**Maximum zone-centre phonon frequency without LO shift, volume per atom and formation energy across crystals of space group P2/m**

The table lists the maximum zone-centre phonon frequency without LO shift, volume per atom and formation energy of 12 crystals of space group P2/m, which we calculate with MACE-MPA-0 in MACE.

```
crystal,"max. phonon at Γ, no LO shift (cm⁻¹)",volume per atom (Å³),formation energy (eV/atom)
CoNiPdPt,238.2,13.6,0.02
Ni5Pt,268.0,11.9,-0.02
Fe3NiPt3Ir,253.0,13.9,-0.09
TiNb2Re,248.6,16.8,-0.16
IrMoTe2Se2,195.0,22.1,-0.22
GaHgS2Cl,354.3,24.9,-0.38
NbCrMo2N4,618.2,9.9,-0.51
HfPtP2Cl2,329.3,20.3,-0.55
HfMo3N4,596.2,10.6,-0.59
Hf2TiTaN4,506.5,10.9,-1.59
HfCd4SiO8,760.2,12.5,-1.98
Mg6SO5,559.1,10.9,-2.42
```

HfCd4SiO8 has the highest maximum zone-centre phonon frequency without LO shift in the table (760.2 cm⁻¹), and IrMoTe2Se2 has the lowest maximum zone-centre phonon frequency without LO shift (195.0 cm⁻¹). In most cases, the crystal with the higher formation energy has the lower maximum zone-centre phonon frequency without LO shift. Ni5Pt departs from this trend: its formation energy is higher than that of IrMoTe2Se2 (-0.02 eV/atom against -0.22 eV/atom), yet its maximum zone-centre phonon frequency without LO shift is higher (268.0 cm⁻¹ against 195.0 cm⁻¹). For the 3 crystals that contain nitrogen, we find a mean maximum zone-centre phonon frequency without LO shift of 573.6 cm⁻¹. The remaining crystals average 356.2 cm⁻¹.